Calculated minimum direct gaps for crystals that contain tin

For 14 crystals that contain tin, the minimum direct gaps were calculated with r2SCAN+rVV10, using VASP. The results are collected in the table that follows. The crystal structures used here had previously been relaxed with r2SCAN. The mean atomic mass in the table is not a result of the calculations. It follows directly from the chemical formula.

| crystal | structure | mean atomic mass (u) | minimum direct gap (eV) |
|---|---|---|---|
| Si5SnC6 | R3 | 27.60 | 3.0 |
| MgSnO3 | R-3 | 38.20 | 3.6 |
| Ge5SnN8 | R-3m | 42.42 | 1.8 |
| Sr2ZrSnO6 | Fm-3m | 48.12 | 5.0 |
| SnO2 | Fd-3m | 50.24 | 2.5 |
| MgCdSn2O4 | Pm | 54.77 | 1.4 |
| GeSnN2 | Ima2 | 54.84 | 1.7 |
| Rb2SnCl6 | Fm-3m | 55.82 | 3.0 |
| Sn3PbO8 | Immm | 57.61 | 0.7 |
| Hf3SnO8 | Immm | 65.18 | 3.3 |
| ZnAg2SnS4 | I-4 | 66.01 | 0.9 |
| TiFe2Sn | Heusler | 69.57 | 0.4 |
| TiSn3Se4S4 | C2/m | 70.68 | 0.5 |
| ZrHf2SnSe8 | I-42m | 99.89 | 1.1 |

- The minimum direct gap ranges from 0.4 eV for TiFe2Sn to 5.0 eV for Sr2ZrSnO6.
- The table points to an inverse tendency: the minimum direct gap mostly declines as the mean atomic mass grows.
- The trend fails for Hf3SnO8 against Ge5SnN8: Hf3SnO8 leads in mean atomic mass (65.18 u against 42.42 u), but its minimum direct gap is larger (3.3 eV against 1.8 eV).
- Hf3SnO8 and ZnAg2SnS4 have nearly the same mean atomic mass, 65.18 u and 66.01 u, but clearly different minimum direct gaps: 3.3 eV and 0.9 eV.